This table holds 16 crystals of space group Cm. Each row gives the maximum zone-centre phonon frequency without LO shift and mean nearest-neighbour distance, calculated with PET-OMat-S in UPET.

```
crystal,"max. phonon at Γ, no LO shift (cm⁻¹)",mean nearest-neighbour distance (Å)
Ni3Sn2Sb2,236.78,2.60
Si5GeC4,886.27,1.86
SiSn11,289.92,2.80
Al2B2SbN3,1102.97,1.70
Y2In3BP6,659.85,2.41
MgCd3Se2S2,292.32,2.57
Al2B2PN3,1334.25,1.62
Si7Ge4Sn,454.26,2.42
In4SbAsP2,288.36,2.63
Ta5WC2N4,749.80,2.09
Co2Ni3Cu2,272.34,2.46
Al3NiRu3,379.71,2.52
Al2PN,664.67,2.03
Zn3HgSe2S2,271.15,2.44
Mg5SeS4,359.23,2.48
Ta2FeBiO8,810.79,2.01
```

As a rule, a higher maximum zone-centre phonon frequency without LO shift comes with a smaller mean nearest-neighbour distance. The rule is a tendency, not a law. An exception is MgCd3Se2S2 against Zn3HgSe2S2: MgCd3Se2S2 has the higher maximum zone-centre phonon frequency without LO shift of the two (292.32 cm⁻¹ against 271.15 cm⁻¹), yet its mean nearest-neighbour distance of 2.57 Å is larger than that of Zn3HgSe2S2 (2.44 Å). SiSn11 and Ni3Sn2Sb2 also break the trend. SiSn11 has the higher maximum zone-centre phonon frequency without LO shift, 289.92 cm⁻¹ against 236.78 cm⁻¹. Yet its mean nearest-neighbour distance is larger than that of Ni3Sn2Sb2, 2.80 Å against 2.60 Å. Al2B2PN3 shows the smallest mean nearest-neighbour distance, 1.62 Å. SiSn11 shows the largest, 2.80 Å.

We cannot tell from these calculations whether all the crystals can be made. Some of them are so far only on paper.